### The band gap and formation energy of crystals of space group P2_1/c

For 15 crystals of space group P2_1/c I calculated the band gap and formation energy with r2SCAN, using GPAW, and the following table sets out the results. Unlike the other values, the mean atomic mass follows from the chemical formula and not from the calculations.

\begin{tabular}{lrrr}
\hline
crystal & band gap (eV) & formation energy (eV/atom) & mean atomic mass (u) \\
\hline
Na3ScF6 & 7.92 & -3.5111 & 23 \\
CaCdC2O6 & 4.45 & -1.9560 & 27 \\
CaMg2WO6 & 3.43 & -2.7769 & 37 \\
K2SnCl6 & 3.39 & -1.7275 & 46 \\
NaTeHO4 & 3.06 & -1.2123 & 31 \\
TaNO & 2.34 & -2.1695 & 70 \\
K2GeBr6 & 1.36 & -1.3507 & 70 \\
CuP2 & 1.01 & -0.1649 & 42 \\
IrAs2 & 0.89 & -0.5702 & 114 \\
ZnSnN2 & 0.48 & -0.0264 & 53 \\
TiRuO4 & 0.00 & -2.1715 & 35 \\
PdBi & 0.00 & -0.2613 & 158 \\
NiPtAs4 & 0.00 & -0.4192 & 92 \\
Ba2TaBiO6 & 0.00 & -2.6118 & 76 \\
Sr2TaBiO6 & 0.00 & -2.6237 & 66 \\
\hline
\end{tabular}

Where the band gap is larger, the mean atomic mass is mostly lower. Not every pair fits. For TaNO and TiRuO4 the band gap is 2.34 eV and 0.00 eV, the mean atomic mass 70 u and 35 u, so TaNO has the higher mean atomic mass in spite of its larger band gap. Splitting the table into the 3 crystals that contain bismuth and the rest, I find mean values of band gap of 0.00 eV and 2.36 eV.